# Band gap and effective electron mass in crystals that contain tungsten

Calculations with WC in SIESTA give the band gap and effective electron mass of the 7 crystals that contain tungsten shown in the table. Structures had previously been relaxed with r2SCAN. Mean atomic mass is fixed by the formula and needs no calculation.

\begin{tabular}{lrrrr}
\hline
crystal & structure & mean atomic mass (u) & band gap (eV) & electron mass (mₑ) \\
\hline
Ba3WO6 & R-3 & 69 & 3.01 & 1.0 \\
HfWO5 & Pm & 63 & 1.47 & 1.0 \\
WO3 & P4/ncc & 58 & 1.01 & 0.3 \\
SrWO4 & I4\_1/a & 56 & 4.30 & 2.7 \\
WSnO5 & Cm & 55 & 1.99 & 1.6 \\
Sr3WO6 & R-3 & 54 & 3.19 & 1.3 \\
Ca3WO6 & R-3 & 40 & 3.30 & 1.5 \\
\hline
\end{tabular}

SrWO4 has the largest effective electron mass in the table, at 2.7 mₑ, and WO3 the smallest, at 0.3 mₑ. The band gap broadly follows the effective electron mass: crystals whose effective electron mass is larger mostly have a larger band gap. The tendency does not hold for WSnO5 and Sr3WO6: the effective electron mass of WSnO5 is larger (1.6 mₑ against 1.3 mₑ), while its band gap is smaller (1.99 eV against 3.19 eV). Along Ca3WO6 1.5 mₑ, Sr3WO6 1.3 mₑ, Ba3WO6 1.0 mₑ, with one element descending its group, the effective electron mass drops at every step.